### Calculated lattice parameter a and lattice parameter b for crystals of space group Immm that contain nitrogen

I ran PET-MAD-S 1.6 calculations in UPET 0.3.1 for 12 crystals of space group Immm that contain nitrogen, and the table collects the resulting lattice parameter a and lattice parameter b.

| crystal | a (Å) | b (Å) |
|---|---|---|
| Y2Sc3N5 | 3.2929 | 4.68 |
| Zr3CN2 | 3.2735 | 4.63 |
| Zr2HfCN2 | 3.2604 | 4.61 |
| Hf3CN2 | 3.2254 | 4.56 |
| ZrNb2N3 | 3.1606 | 4.44 |
| Sc6GaN7 | 3.1452 | 4.48 |
| Nb3CN2 | 3.1193 | 4.42 |
| Sc4AlN5 | 3.1008 | 4.45 |
| Hf3Ti4N7 | 3.0964 | 4.38 |
| Ti3CN2 | 3.0170 | 4.27 |
| HfTi2V2N5 | 3.0097 | 4.27 |
| Sc2InB2N5 | 2.8540 | 4.56 |

On the whole, the lattice parameter b rises along with the lattice parameter a: where the lattice parameter a is larger, the lattice parameter b is usually larger too. The trend does not hold everywhere. Nb3CN2 has a larger lattice parameter a than Sc2InB2N5 (3.1193 Å vs. 2.8540 Å), and still its lattice parameter b (4.42 Å) is smaller than that of Sc2InB2N5 (4.56 Å). Looking at the lattice parameter a, the range runs from 2.8540 Å for Sc2InB2N5 up to 3.2929 Å for Y2Sc3N5.